### Tin-doped crystals and their calculated maximum atomic spin moment and maximum gap near the Fermi level

We take 16 tin-doped crystals and compare their maximum atomic spin moment and maximum gap near the Fermi level, calculated with r2SCAN using GPAW.

| crystal | crystal structure | defect | max. spin moment of an atom (μB) | max. gap near the Fermi level (eV) |
|---|---|---|---|---|
| Na4HgP2 | R-3m | Sn-doped, cell of 28 atoms | 0.183 | 0.491 |
| BPO4 | I-4 | Sn-doped, cell of 30 atoms | 0.109 | 5.088 |
| NbPO5 | P4/nmm | Sn-doped, cell of 28 atoms | 0.442 | 3.485 |
| TaVO5 | P4/nmm | Sn-doped, cell of 28 atoms | 0.060 | 2.431 |
| Ga2TeS2 | I4_1md | Sn-doped, cell of 30 atoms | 0.197 | 0.814 |
| MgMnO3 | R-3 | Sn-doped, cell of 40 atoms | 3.352 | 1.920 |
| ScAlO3 | R3c | Sn-doped, cell of 40 atoms | 0.217 | 3.611 |
| Al4AsP3 | Amm2 | Sn-doped, cell of 48 atoms | 0.158 | 0.703 |
| Na3Sb | P6_3/mmc | Sn-doped, cell of 24 atoms | 0.159 | 0.582 |
| AlN | wurtzite | Sn-doped, cell of 48 atoms | 0.161 | 3.403 |
| CdTe | zinc blende | Sn-doped, cell of 32 atoms | 0.316 | 0.468 |
| ScAl2BiO6 | R3 | Sn-doped, cell of 40 atoms | 0.297 | 1.483 |
| LuAl2BiO6 | R3 | Sn-doped, cell of 40 atoms | 0.298 | 1.377 |
| YVO4 | I4_1/amd | Sn-doped, cell of 36 atoms | 0.094 | 3.316 |
| CdSb2O6 | P-31m | Sn-doped, cell of 27 atoms | 0.069 | 2.277 |
| TaPO5 | C2/c | Sn-doped, cell of 28 atoms | 0.502 | 2.780 |

In this table, maximum gap near the Fermi level and maximum atomic spin moment show no clear relation.